**Calculated band gap, volume per atom and formation energy of crystals that contain bismuth**

The following table reports the band gap, volume per atom and formation energy of 15 crystals that contain bismuth. All values were computed at the r2SCAN level with the unnamed plane-wave code.

| crystal | band gap (eV) | volume per atom (Å³) | formation energy (eV/atom) |
|---|---|---|---|
| ScAl2BiO6 (I-42m) | 3.2 | 10.0 | -2.79 |
| TaSn2BiO6 (Amm2) | 2.7 | 16.4 | -1.79 |
| NaBiO3 (C2/m) | 1.6 | 15.0 | -1.24 |
| ScBiO3 (I4/mcm) | 1.3 | 13.0 | -2.40 |
| Cs2CuBiCl6 (Fm-3m) | 1.2 | 28.9 | -1.56 |
| LuBiO4 (I4_1/a) | 1.2 | 12.7 | -2.18 |
| Ba2TaBiO6 (Amm2) | 1.1 | 16.9 | -2.65 |
| Th2Sn3Bi3 (R-3m) | 0.0 | 28.6 | -0.38 |
| Ba5SrGaBiO2 (Pmm2) | 0.0 | 31.5 | -1.53 |
| AlGa2Cd3Bi3Te3 (Cm) | 0.0 | 33.6 | -0.27 |
| Ba4Bi2PN (Amm2) | 0.0 | 35.9 | -0.79 |
| Ca3TiBi2C (P-6m2) | 0.0 | 26.0 | -0.33 |
| Pt4BiSb7 (R3) | 0.0 | 23.3 | -0.49 |
| In2Ni3Bi2 (C2/m) | 0.0 | 19.6 | -0.01 |
| LuAlBi2O6 (P4/mmm) | 0.0 | 12.8 | -2.01 |

The volume per atom is largest for Ba4Bi2PN (35.9 Å³) and smallest for ScAl2BiO6 (10.0 Å³). For most of the crystals, a higher formation energy goes together with a larger volume per atom. Not all crystals follow this pattern. The formation energy is higher for In2Ni3Bi2 (-0.01 eV/atom) than for Ba5SrGaBiO2 (-1.53 eV/atom), whereas the volume per atom of In2Ni3Bi2 (19.6 Å³) is smaller than that of Ba5SrGaBiO2 (31.5 Å³). A further exception is found for Ca3TiBi2C and Ba4Bi2PN. Although Ca3TiBi2C has the higher formation energy (-0.33 eV/atom against -0.79 eV/atom), its volume per atom is smaller than that of Ba4Bi2PN (26.0 Å³ against 35.9 Å³). The 8 crystals that contain oxygen have a mean volume per atom of 16.0 Å³, compared with 28.0 Å³ for the remainder.